Log entry, crystals that contain gallium: Young's modulus, transverse speed of sound, bulk modulus and longitudinal speed of sound

This table holds the Young's modulus, transverse speed of sound, bulk modulus and longitudinal speed of sound for 6 crystals that contain gallium. None of it is measured: the numbers were computed with HISS+SOC, using the unnamed code.

```
crystal               Young's modulus (GPa)  transverse speed of sound (km/s)  bulk modulus (GPa)  longitudinal speed of sound (km/s)
Li2Ga2SeS3 (C2)                        63.5                              2.73               48.94                               4.962
Al2Ga2GeSb2Te (C2)                     89.8                              2.74               58.18                               4.708
LiGaSeS (I2_12_12_1)                   60.6                              2.54               46.48                               4.616
Ga4GeSb2Te (I-42m)                     93.5                              2.63               57.78                               4.441
Li2Ga2Se3S (C2)                        57.1                              2.37               44.36                               4.325
LiGaSe2 (I-42d)                        54.1                              2.23               42.27                               4.078
```

- On the whole, the bulk modulus goes up as the transverse speed of sound goes up. Expect some exceptions.
- For Li2Ga2SeS3 and Ga4GeSb2Te the rule breaks down. The transverse speed of sound is 2.73 km/s for Li2Ga2SeS3 and 2.63 km/s for Ga4GeSb2Te, while the bulk modulus is 48.94 GPa for Li2Ga2SeS3 and 57.78 GPa for Ga4GeSb2Te, so the bulk modulus of Li2Ga2SeS3 is lower.
- The bulk modulus ranges from 42.27 GPa for LiGaSe2 up to 58.18 GPa for Al2Ga2GeSb2Te.
- Averaged over the 3 crystals that contain sulfur, the bulk modulus is 46.59 GPa, compared with 52.74 GPa for the remaining ones.